Calculated maximum zone-centre phonon frequency without LO shift, density and minimum optical phonon frequency for crystals that contain oxygen

The table lists maximum zone-centre phonon frequency without LO shift, density and minimum optical phonon frequency for 9 crystals that contain oxygen, calculated at the MACE-MPA-0+D3(BJ) level with MACE 0.3.16. Mean atomic masses are taken from the formulas, not from the calculations.

| crystal | structure | max. phonon at Γ, no LO shift (cm⁻¹) | density (g/cm³) | min. optical phonon at Γ (cm⁻¹) | mean atomic mass (u) |
|---|---|---|---|---|---|
| Y4S5O | Cm | 501.63 | 4.10 | 72 | 53 |
| ScAlO3 | I4/mcm | 907.06 | 4.26 | −295 | 24 |
| CaZrAl2O6 | R32 | 791.62 | 4.72 | −209 | 28 |
| BaSrZr2O6 | I-42m | 762.59 | 5.71 | −60 | 50 |
| Sr2PbO4 | I4/mmm | 635.98 | 6.48 | −66 | 64 |
| CuBiCl2O | Cmcm | 388.01 | 6.50 | −124 | 72 |
| ScBiSO2 | I4mm | 535.49 | 6.90 | 75 | 64 |
| BaZrHfPbO6 | I-4 | 767.52 | 8.12 | −60 | 71 |
| Gd2TeO2 | I4/mmm | 489.48 | 8.15 | 60 | 95 |

The maximum zone-centre phonon frequency without LO shift of ScAlO3, 907.06 cm⁻¹, is the highest maximum zone-centre phonon frequency without LO shift listed, while that of CuBiCl2O, 388.01 cm⁻¹, is the lowest maximum zone-centre phonon frequency without LO shift. Crystals with a higher mean atomic mass mostly have a lower maximum zone-centre phonon frequency without LO shift, though not without exception. The tendency does not hold for BaZrHfPbO6 and Y4S5O. With a higher mean atomic mass (71 u against 53 u), BaZrHfPbO6 still has a higher maximum zone-centre phonon frequency without LO shift (767.52 cm⁻¹ against 501.63 cm⁻¹). In the phonon frequencies listed here, a negative value stands for an imaginary frequency. Such a mode shows that the structure is unstable as given.